The table below collects the calculated net spin moment per atom and band gap on the k-point mesh of 9 crystals that contain manganese, obtained with PBE+U in VASP 6.6.1. Gaps under 0.1 eV are given as zero.

| crystal | net moment per atom (μB) | gap on the k-point mesh (eV) |
|---|---|---|
| Ta2Mn2FeO8 (C2/c) | 0.0 | 3.0 |
| Ba4MnNiO6 (Cc) | 0.2 | 2.3 |
| Ca2MnGeO5 (Cm) | 0.2 | 1.8 |
| Sr4MnFeO6 (Cc) | 0.1 | 1.8 |
| SrMnSn2O7 (Ama2) | 0.3 | 0.9 |
| SrMnPbO4 (P2_12_12_1) | 0.4 | 0.7 |
| Rb2K2Mn2O5 (P2_1/c) | 0.7 | 0.1 |
| Sr2ScMn3O7 (Pmmm) | 1.0 | 0.0 |
| GdMn6GaGe5 (P6mm) | 0.3 | 0.0 |

Where the band gap on the k-point mesh is larger, the net spin moment per atom is usually smaller. One exception is Ba4MnNiO6: its band gap on the k-point mesh is larger than that of Sr4MnFeO6 (2.3 eV against 1.8 eV), yet its net spin moment per atom, 0.2 μB, is larger than that of Sr4MnFeO6, 0.1 μB. Between Ta2Mn2FeO8 and Sr2ScMn3O7 lies the full spread in net spin moment per atom, from 0.0 μB to 1.0 μB.